Here we look at 16 crystals that contain tin. Their densities of states near the Fermi level were calculated with PBEsol, using Quantum ESPRESSO 7.5, and are given in the table. The mean atomic mass in the table is not a calculated result, since it follows directly from the formula.

```
crystal,DOS within 0.2 eV of the Fermi level (states/eV per atom),mean atomic mass (u)
SnCN2 (Ima2),0.082,40
Sn2C3 (R3m),0.153,55
Ge5Sn2Pb (R3m),0.178,101
AgAuPd2Sn2 (P-3m1),0.273,126
Li4InAu2Sn (R3m),0.282,82
SnBiSbSe4 (R3m),0.314,109
MgCuSn (half-Heusler),0.337,69
AgAuPdSn (P3m1),0.431,132
ZnSnTe3 (R3m),0.439,113
In4Ag2Sn (I4mm),0.444,113
Ni3Sn2Bi2 (C2/m),0.473,119
SnS (P4_2/mmc),0.504,75
HfSnPbC (P3m1),0.571,129
Sn2NClF4 (Pmmm),0.608,45
ScNi2Sn (Heusler),0.636,70
Ti2AlSn (P6_3/mmc),0.880,60
```

Of all the crystals in the table, Ti2AlSn has the highest density of states near the Fermi level (0.880 states/eV per atom) and SnCN2 the lowest (0.082 states/eV per atom). Comparing the mean atomic mass with the density of states near the Fermi level does not show a clear pattern for these crystals.